Properties of crystals of space group R-3m that contain nitrogen: Poisson's ratio and c-axis lattice thermal conductivity at 300 K

Using UPET, the Poisson's ratio and c-axis lattice thermal conductivity at 300 K of 6 crystals of space group R-3m that contain nitrogen were calculated with PET-OMat-S. The results are tabulated below.

```
crystal   Poisson's ratio  c-axis lattice thermal conductivity at 300 K (W/(m K))
MgGeN2               0.20                                                    13.7
GaAlN2               0.21                                                    12.8
ScAlN2               0.23                                                    14.9
InAlN2               0.24                                                     8.5
Y2ScInN4             0.25                                                     5.3
Y2ScAlN4             0.26                                                     4.0
```

Of the listed crystals, Y2ScAlN4 has the highest Poisson's ratio, at 0.26, and MgGeN2 the lowest, at 0.20. In general, the c-axis lattice thermal conductivity at 300 K is lower where the Poisson's ratio is higher. One exception is given by ScAlN2 and MgGeN2, with values of Poisson's ratio of 0.23 and 0.20 and values of c-axis lattice thermal conductivity at 300 K of 14.9 W/(m K) and 13.7 W/(m K). Here the crystal with the higher Poisson's ratio, ScAlN2, has the higher c-axis lattice thermal conductivity at 300 K. A mean Poisson's ratio of 0.25 is found for the 3 crystals that contain scandium. For the others, the mean is 0.22.